Computed elastic constant C11, density, bulk modulus and formation energy for crystals of four elements

Listed here are the elastic constant C11, density, bulk modulus and formation energy of 15 crystals of four elements. Each value was computed with PBE in the unnamed plane-wave code.

\begin{tabular}{lrrrr}
\hline
crystal & C11 (GPa) & density (g/cm³) & bulk modulus (GPa) & formation energy (eV/atom) \\
\hline
Li6WGeS8 (P-42m) & 27.0 & 2.09 & 9 & -0.91 \\
Be3CdTe2S2 (R3m) & 101.7 & 4.45 & 60 & -0.52 \\
TiZnCO (R3m) & 237.1 & 4.56 & 90 & -0.79 \\
Y2ScAlO6 (R3) & 289.8 & 4.64 & 158 & -3.28 \\
GaInAsP (R3m) & 111.0 & 4.81 & 59 & -0.30 \\
TiZnTeC (R3m) & 89.2 & 5.29 & 45 & 0.24 \\
AlGaIn2N4 (P3m1) & 241.0 & 5.85 & 146 & -0.29 \\
Na2TaAsO6 (R-3) & 308.6 & 6.04 & 160 & -1.98 \\
CdSn2Te2Se (P3m1) & 69.0 & 6.36 & 42 & -0.33 \\
Ba2GaSbO6 (P4/mmm) & 248.8 & 6.79 & 125 & -2.10 \\
LiGe2BiO6 (P4/mmm) & 282.3 & 6.95 & 172 & -1.39 \\
TaNbAg2O6 (P4/m) & 246.2 & 7.80 & 166 & -1.90 \\
CaHf2PbO6 (P4/mmm) & 327.8 & 8.19 & 161 & -2.82 \\
TiAu2MoO6 (P4/mmm) & 310.0 & 8.68 & 180 & -1.25 \\
ScGaAu2O4 (P-3m1) & 197.6 & 8.93 & 141 & -1.65 \\
\hline
\end{tabular}

ScGaAu2O4 has the highest density in the table, 8.93 g/cm³. Li6WGeS8 has the lowest density, 2.09 g/cm³. A higher bulk modulus goes with a higher density in most cases here. One exception is Y2ScAlO6 against CdSn2Te2Se. Y2ScAlO6 has the higher bulk modulus (158 GPa against 42 GPa), but its density is lower: 4.64 g/cm³ against 6.36 g/cm³. LiGe2BiO6 and ScGaAu2O4 likewise do not follow the tendency. With 172 GPa, the bulk modulus of LiGe2BiO6 is higher than the 141 GPa of ScGaAu2O4. Its density of 6.95 g/cm³ is nonetheless lower than 8.93 g/cm³. Averaged over the 9 crystals that contain oxygen, the density is 6.95 g/cm³. For the others it is 4.81 g/cm³.

Not all of these crystals may be possible to make. The calculations do not show this. Some are known only on paper.